Numerical experiment: mean nearest-neighbour distance and elastic constant C13 of crystals of space group P4/mmm

For each of 11 crystals of space group P4/mmm, the mean nearest-neighbour distance and elastic constant C13 were calculated with PBE in the unnamed plane-wave code and entered in the table below.

```json
[
  {"crystal": "AlCo2W", "mean nearest-neighbour distance (Å)": 2.5027, "C13 (GPa)": 155.29},
  {"crystal": "AlInPt5", "mean nearest-neighbour distance (Å)": 2.6154, "C13 (GPa)": 150.27},
  {"crystal": "Pd2SiGe", "mean nearest-neighbour distance (Å)": 2.6996, "C13 (GPa)": 125.57},
  {"crystal": "NbRuPb2O6", "mean nearest-neighbour distance (Å)": 2.1476, "C13 (GPa)": 99.17},
  {"crystal": "Sr2TiSnO6", "mean nearest-neighbour distance (Å)": 2.1445, "C13 (GPa)": 87.96},
  {"crystal": "Sr2ZrRuO6", "mean nearest-neighbour distance (Å)": 2.1742, "C13 (GPa)": 84.99},
  {"crystal": "BaHfFe2O6", "mean nearest-neighbour distance (Å)": 2.0406, "C13 (GPa)": 82.53},
  {"crystal": "YCd4SbO4", "mean nearest-neighbour distance (Å)": 2.3399, "C13 (GPa)": 47.85},
  {"crystal": "BaSc4Si3", "mean nearest-neighbour distance (Å)": 2.8450, "C13 (GPa)": 38.31},
  {"crystal": "MgIn3", "mean nearest-neighbour distance (Å)": 3.2308, "C13 (GPa)": 28.64},
  {"crystal": "K2TaBiO6", "mean nearest-neighbour distance (Å)": 2.2012, "C13 (GPa)": 23.34}
]
```

Ordering the crystals by elastic constant C13 does not bring the mean nearest-neighbour distance into any recognisable order. Of the crystals in the table, MgIn3 has the largest mean nearest-neighbour distance, at 3.2308 Å, and BaHfFe2O6 the smallest, at 2.0406 Å.

These results do not indicate which of the crystals can be prepared. Some of them have so far existed only on paper.